The distance to the site's neighbours, maximum atomic spin moment and density of states near the Fermi level of point defects in crystals that contain titanium from calculation

Calculated values of distance to the site's neighbours, maximum atomic spin moment and density of states near the Fermi level for 6 point defects in crystals that contain titanium are collected in the table. All calculations used r2SCAN and were run in VASP.

<table>
<tr><th>crystal</th><th>crystal structure</th><th>defect</th><th>mean distance to neighbours (Å)</th><th>max. spin moment of an atom (μB)</th><th>DOS within 0.4 eV of the Fermi level (states/eV per atom)</th></tr>
<tr><td>Ti3CrN4</td><td>Pm-3m</td><td>12.5% Cl</td><td>2.3769</td><td>2.98</td><td>0.280</td></tr>
<tr><td>TiCo2Sn</td><td>Heusler</td><td>In-doped, cell of 32 atoms</td><td>2.6404</td><td>1.22</td><td>0.296</td></tr>
<tr><td>Ti2CrN3</td><td>P-3m1</td><td>12.5% W</td><td>2.1552</td><td>2.73</td><td>0.297</td></tr>
<tr><td>TiCrN2</td><td>P4/mmm</td><td>Mn-doped, cell of 32 atoms</td><td>2.1466</td><td>3.92</td><td>0.303</td></tr>
<tr><td>TiH2</td><td>fluorite</td><td>Fe-doped, cell of 24 atoms</td><td>1.8652</td><td>2.74</td><td>0.423</td></tr>
<tr><td>Ti4Al11Ni</td><td>P4mm</td><td>9.09% Si</td><td>2.7673</td><td>0.28</td><td>0.431</td></tr>
</table>

Crystals with a larger distance to the site's neighbours tend to have a smaller maximum atomic spin moment. The trend does not hold for Ti3CrN4 with 12.5% Cl relative to Ti2CrN3 with 12.5% W. The distance to the site's neighbours is larger for Ti3CrN4 with 12.5% Cl (2.3769 Å) than for Ti2CrN3 with 12.5% W (2.1552 Å), while the maximum atomic spin moment is larger for Ti3CrN4 with 12.5% Cl (2.98 μB) than for Ti2CrN3 with 12.5% W (2.73 μB). The distance to the site's neighbours ranges from 1.8652 Å for Fe-doped TiH2 to 2.7673 Å for Ti4Al11Ni with 9.09% Si.